**Computed band gap, ionisation energy and electron affinity of films with (001) faces**

Given below: band gap, ionisation energy and electron affinity of 9 films with (001) faces. All values were calculated with revTPSS, using VASP. Structural relaxation was done separately, with PBE.

```
crystal,crystal structure,film,band gap (eV),ionisation energy (eV),electron affinity (eV)
TiGe2O6(001),C2,11.7 Å,4.28,8.28,4.0
MgF2(001),rutile,7.7 Å,6.24,7.81,1.6
LiAlO2(001),P4_12_12,9.4 Å,3.93,6.32,2.4
LuScO3(001),–,"12 Å, O at the surface",4.05,6.05,2.0
AlBiO3(001),C2/m,13.5 Å,1.66,5.07,3.4
Lu2Sc2SeO5(001),–,"12 Å, Se at the surface",0.53,4.94,4.4
Si3Ge(001),Cmcm,"7.8 Å, H-capped",1.23,4.77,3.5
MgO(001),Pm-3n,9.4 Å,0.86,4.29,3.4
ZrTiO4(001),P2_1,10.3 Å,2.76,4.22,1.5
```

Band gap and ionisation energy mostly rise together: a larger band gap usually means a higher ionisation energy. ZrTiO4(001) and Lu2Sc2SeO5(001) go against this. ZrTiO4(001) has the larger band gap (2.76 eV against 0.53 eV), yet its ionisation energy is lower: 4.22 eV against 4.94 eV. Range of the ionisation energy: from 4.22 eV for ZrTiO4(001) to 8.28 eV for TiGe2O6(001).